We run PET-MAD-S 1.6 calculations in UPET 0.3.1 on 9 silicon vacancies and collect their defect formation energy, maximum shift of a host atom and outward shift of the neighbours in the table below.

\begin{tabular}{lrrrrr}
\hline
crystal & crystal structure & defect & defect formation energy (eV) & max. shift of a host atom (Å) & mean outward shift of neighbours (Å) \\
\hline
Si2GeSn & P-4m2 & Si vacancy, cell of 31 atoms & 1.9 & 0.5 & -0.3 \\
Si7Sn5 & Cm & Si vacancy (site 5 of 7), cell of 23 atoms & 2.6 & 0.8 & -0.2 \\
Si5Sn & P-3m1 & Si vacancy (site 1 of 5), cell of 35 atoms & 3.9 & 0.6 & -0.2 \\
Si13Ge3 & Cm & Si vacancy (site 12 of 13), cell of 31 atoms & 3.5 & 0.4 & -0.2 \\
Ti2TaNbSi8 & Cm & Si vacancy (site 2 of 6), cell of 23 atoms & 0.1 & 0.2 & -0.1 \\
Mo2SiGe3 & Pmc2\_1 & Si vacancy, cell of 23 atoms & 2.2 & 0.2 & -0.1 \\
ZrSi2 & Cmcm & Si vacancy (next to 2 Si and 6 Zr), cell of 29 atoms & 0.9 & 0.2 & 0.0 \\
TaSi2 & P6\_222 & Si vacancy, cell of 26 atoms & 1.7 & 0.1 & 0.0 \\
Si5C3 & P3m1 & Si vacancy (site 3 of 5), cell of 31 atoms & -1.3 & 0.4 & 0.1 \\
\hline
\end{tabular}

If we scan the defect formation energy column, the Si vacancy in Si5Sn comes out on top and the Si vacancy in Si5C3 ends up at the bottom. Defect formation energy and outward shift of the neighbours tend to pull in opposite directions here: a higher defect formation energy usually comes with a smaller outward shift of the neighbours. Not every pair follows it. The Si vacancy in Si7Sn5 has a defect formation energy of 2.6 eV and the Si vacancy in Si2GeSn one of 1.9 eV, but the outward shift of the neighbours of the Si vacancy in Si7Sn5 is -0.2 Å, which is larger than the -0.3 Å of the Si vacancy in Si2GeSn. The 3 crystals that contain tin have a mean defect formation energy of 2.8 eV, and the others have one of 1.2 eV.

The defects are neutral, and their energies are for atoms exchanged with the pure elements.